Values: band gap, effective electron mass and effective hole mass of 7 crystals that contain gallium, obtained from LDA calculations run in CP2K 2026.2. Each structure was first relaxed with HSE06. The column of mean atomic mass is taken from the formula alone.

```json
[
  {"crystal": "Al5Ga3As4P4 (Cm)", "mean atomic mass (u)": 48, "band gap (eV)": 0.4, "electron mass (mₑ)": 0.225, "hole mass (mₑ)": 0.28},
  {"crystal": "Ga2In3P5 (I-4m2)", "mean atomic mass (u)": 64, "band gap (eV)": 0.6, "electron mass (mₑ)": 0.051, "hole mass (mₑ)": 0.12},
  {"crystal": "GaAlSb2 (I-42d)", "mean atomic mass (u)": 85, "band gap (eV)": 0.6, "electron mass (mₑ)": 0.040, "hole mass (mₑ)": 0.09},
  {"crystal": "Ga4InP5 (R3m)", "mean atomic mass (u)": 55, "band gap (eV)": 0.8, "electron mass (mₑ)": 0.079, "hole mass (mₑ)": 0.21},
  {"crystal": "Zn2GaNO2 (Cmc2_1)", "mean atomic mass (u)": 41, "band gap (eV)": 1.1, "electron mass (mₑ)": 0.149, "hole mass (mₑ)": 0.45},
  {"crystal": "La2GaAg3O6 (C2/m)", "mean atomic mass (u)": 64, "band gap (eV)": 1.9, "electron mass (mₑ)": 0.559, "hole mass (mₑ)": 1.54},
  {"crystal": "La2ScGaO6 (C2/m)", "mean atomic mass (u)": 49, "band gap (eV)": 3.9, "electron mass (mₑ)": 0.779, "hole mass (mₑ)": 1.23}
]
```

- The largest effective hole mass belongs to La2GaAg3O6 (1.54 mₑ), the smallest to GaAlSb2 (0.09 mₑ).
- Where the effective hole mass is larger, the effective electron mass tends to be larger too.
- Compare Zn2GaNO2 and Al5Ga3As4P4: the effective hole mass is 0.45 mₑ against 0.28 mₑ, so larger for Zn2GaNO2, but the effective electron mass of Zn2GaNO2, 0.149 mₑ, is smaller than the 0.225 mₑ of Al5Ga3As4P4.
- The 3 crystals that contain oxygen average 1.07 mₑ in effective hole mass, the others 0.17 mₑ.